**Point defects in crystals that contain sulfur compared by defect formation energy and outward shift of the neighbours**

Take 10 point defects in crystals that contain sulfur. Their defect formation energy and outward shift of the neighbours were worked out with PBEsol in the unnamed plane-wave code, and that is what the table shows.

```
crystal     crystal structure                                                            defect  defect formation energy (eV)  mean outward shift of neighbours (Å)
Mo4Te4SeS3                  –  Mo vacancy (next to 2 S, 1 Se and 3 Te), sheet, cell of 35 atoms                          4.97                                 -0.03
MgS                    P6_3mc                         S vacancy (site 2 of 4), cell of 47 atoms                          1.35                                 -0.22
MgCdSeS                  Pmm2                                      Cd vacancy, cell of 31 atoms                          3.72                                 -0.38
Zn2SeS                   P3m1                  Se-on-S antisite (site 2 of 3), cell of 48 atoms                          0.31                                  0.08
Hf2Te3S3                    –           Te-on-S antisite (site 3 of 3), sheet, cell of 32 atoms                          0.90                                  0.12
CrCuS2                    R3m                               Cu-on-Cr antisite, cell of 28 atoms                          1.32                                  0.05
Hf3SnSe2S6                  –                               Se vacancy, sheet, cell of 35 atoms                          1.19                                  0.19
MgZn3TeS3                P3m1                                      Te vacancy, cell of 31 atoms                          2.28                                 -0.32
Mg2TeS                   P3m1                                       S vacancy, cell of 35 atoms                          4.10                                 -0.11
CeSO                     P3m1                         S vacancy (site 3 of 3), cell of 35 atoms                          1.98                                  0.08
```

Of all the crystals here, the defect formation energy is highest for the Mo vacancy in Mo4Te4SeS3 (4.97 eV) and lowest for the Se-on-S antisite in Zn2SeS (0.31 eV). On the whole, the higher the defect formation energy, the smaller the outward shift of the neighbours, as a rule rather than without fail. The tendency does not hold for every pair. The Mo vacancy in Mo4Te4SeS3 has the higher defect formation energy (4.97 eV against 2.28 eV for the Te vacancy in MgZn3TeS3), yet its outward shift of the neighbours of -0.03 Å is larger than that of the Te vacancy in MgZn3TeS3, at -0.32 Å. We see the same kind of exception again with the Se vacancy in Hf3SnSe2S6 and the Se-on-S antisite in Zn2SeS. Here the Se vacancy in Hf3SnSe2S6 has the higher defect formation energy, 1.19 eV against 0.31 eV for the Se-on-S antisite in Zn2SeS, so you might expect its outward shift of the neighbours to follow, but the outward shift of the neighbours of the Se vacancy in Hf3SnSe2S6 is larger, at 0.19 Å compared with 0.08 Å.

Here the defects carry no charge, and their energies assume atoms are exchanged with the pure elements.